In what follows, 6 films that contain calcium are compared by their surface energy, mean nearest-neighbour distance, density of states near the Fermi level and work function, all calculated with PBEsol in GPAW.

```
crystal        crystal structure    film  surface energy (J/m²)  mean nearest-neighbour distance (Å)  DOS within 0.2 eV of the Fermi level (states/eV per atom)  work function (eV)
Ca2GaSb(010)                Amm2   6.9 Å                   0.83                                 2.91                                                        0.5                 3.3
CaBi2(001)                  Cmcm   9.0 Å                   0.58                                 3.11                                                        0.4                 3.6
CaNi2Ge2(100)             I4/mmm   4.0 Å                   1.26                                 2.40                                                        0.7                 4.0
CaAlSi(11-20)              P-6m2  10.5 Å                   1.12                                 2.68                                                        0.5                 4.2
Ca2AgGe(010)                Amm2   3.9 Å                   0.73                                 2.78                                                        0.6                 2.4
CaGe2(10-10)              P6_3mc   6.9 Å                   0.91                                 2.70                                                        0.4                 4.4
```

Broadly, the surface energy and the mean nearest-neighbour distance move in opposite directions, with some exceptions. For Ca2GaSb(010), the surface energy of 0.83 J/m² exceeds the 0.73 J/m² of Ca2AgGe(010), yet its mean nearest-neighbour distance is larger, 2.91 Å against 2.78 Å, contrary to the trend. Of the crystals listed, CaBi2(001) has the largest mean nearest-neighbour distance, 3.11 Å, and CaNi2Ge2(100) the smallest, 2.40 Å.